You'll find 12 films that contain oxygen listed below together with their band gap, ionisation energy and mean nearest-neighbour distance, each calculated with PBEsol using GPAW 26.7.0.

\begin{tabular}{lrrrrr}
\hline
crystal & crystal structure & film & band gap (eV) & ionisation energy (eV) & mean nearest-neighbour distance (Å) \\
\hline
In2O3(0001) & P3\_121 & 9.8 Å & 0.6 & 6.932 & 2.077 \\
Cd2SnO4(010) & Pbam & 10.0 Å & 0.7 & 5.975 & 2.095 \\
ZnCdO2(11-20) & R3m & 5.0 Å & 1.1 & 5.700 & 1.940 \\
Mg2CdO3(001) & – & 7 Å, Mg at the surface & 1.3 & 4.796 & 2.142 \\
ZnO(110) & zinc blende & 6.5 Å & 1.3 & 6.026 & 1.899 \\
Mg2ZnSnO4(110) & – & 8 Å, Sn at the surface & 1.8 & 4.652 & 2.104 \\
Ge2N2O(110) & Cmc2\_1 & 9.8 Å & 2.0 & 6.617 & 1.792 \\
NbVO5(010) & Cm & 3.7 Å & 2.2 & 6.861 & 1.734 \\
Ca2SnO4(010) & Pbam & 14.5 Å & 2.7 & 5.119 & 2.132 \\
Al2O3(11-20) & R-3 & 4.8 Å & 3.5 & 7.075 & 1.770 \\
ZrHfO4(001) & P2\_1/c & 5.4 Å & 3.6 & 6.756 & 1.960 \\
Na2SO4(010) & Fddd & 4.9 Å & 4.6 & 6.403 & 1.734 \\
\hline
\end{tabular}

Al2O3(11-20) has the highest ionisation energy in the table, at 7.075 eV, and Mg2ZnSnO4(110) the lowest, at 4.652 eV. On the whole, crystals with a higher ionisation energy have a smaller mean nearest-neighbour distance, though not without exceptions. There are exceptions, such as In2O3(0001) compared with Na2SO4(010). The ionisation energy is higher for In2O3(0001), at 6.932 eV rather than 6.403 eV, and yet the mean nearest-neighbour distance is larger, at 2.077 Å rather than 1.734 Å. Split the table into the 3 crystals that contain tin and the rest, and the mean ionisation energy is 5.249 eV in the first group and 6.352 eV in the second.